### Table of volume per atom and elastic constant C11 for crystals that contain magnesium

This table gives volume per atom and elastic constant C11 for 10 crystals that contain magnesium. The values are not measured. They were calculated with rigid-ion Morse, using LAMMPS.

| crystal | structure | volume per atom (Å³) | C11 (GPa) |
|---|---|---|---|
| Mg4Zn3NiO8 | P3m1 | 11.9 | 190 |
| Mg4SiSnO8 | I-4 | 12.7 | 110 |
| Mg3Al2O6 | R3m | 10.5 | 216 |
| MgZn3GeO6 | R3m | 11.1 | 108 |
| MgO | rock salt | 9.5 | 295 |
| Mg4MnO5 | I4/mmm | 9.8 | 286 |
| MgGeO3 | R-3 | 9.9 | 379 |
| CaMgFe4O8 | R3m | 11.0 | 269 |
| Mg4ZnO5 | I4/mmm | 9.4 | 312 |
| MgCoO2 | R3m | 12.1 | 183 |

Crystals with a higher elastic constant C11 mostly have a smaller volume per atom. This is a tendency, not a strict rule. MgGeO3 and MgO do not follow this tendency. MgGeO3 has the higher elastic constant C11 (379 GPa against 295 GPa), but its volume per atom is larger (9.9 Å³ against 9.5 Å³). The highest elastic constant C11 in the table belongs to MgGeO3 (379 GPa), and the lowest to MgZn3GeO6 (108 GPa).